This table gathers calculated values of the Young's modulus and Debye temperature for 17 crystals that contain strontium. All of them come from PET-OMAD-S calculations run in UPET.

```
crystal      structure  Young's modulus (GPa)  elastic Debye temperature (K)
SrCa2             C2/c                     20                         178.79
Sr3Zn6Sb5As       P31m                     43                         188.84
Sr5Br8Cl2         P4/n                     37                         195.42
Sr2IN             R-3m                     66                         254.91
SrPbF4          P4/mmm                     67                         263.49
SrGaSnH           P3m1                     68                         268.99
Sr3Zn6SbAs5       P31m                     78                         273.79
SrCu2O2       I4_1/amd                     64                         280.58
Sr6SnPbO2        Fm-3m                     86                         281.66
SrWO4           I4_1/a                     79                         296.63
Sr5CaBi2N2      I4/mmm                     98                         297.23
Sr2Nb2O7          C2/m                     64                         310.76
SrHCl           P4/nmm                     62                         322.13
Sr2CaSbN        P4/mmm                    101                         339.91
Sr3CaSi8          C222                     95                         399.82
Sr3VPO8            R3m                    108                         423.78
SrCu2Si2        I4/mmm                    145                         428.32
```

In general, a higher Debye temperature goes along with a higher Young's modulus in these crystals, with some exceptions. The comparison between SrHCl and Sr3Zn6SbAs5 departs from this pattern, since SrHCl has the higher Debye temperature, 322.13 K against 273.79 K, while its Young's modulus is lower, 62 GPa against 78 GPa. Another case that does not follow the tendency involves Sr2Nb2O7 and SrGaSnH. The Debye temperature of Sr2Nb2O7 is higher (310.76 K against 268.99 K), but its Young's modulus of 64 GPa is lower than that of SrGaSnH, which is 68 GPa. The highest Debye temperature in this set belongs to SrCu2Si2 (428.32 K), and the lowest Debye temperature belongs to SrCa2 (178.79 K).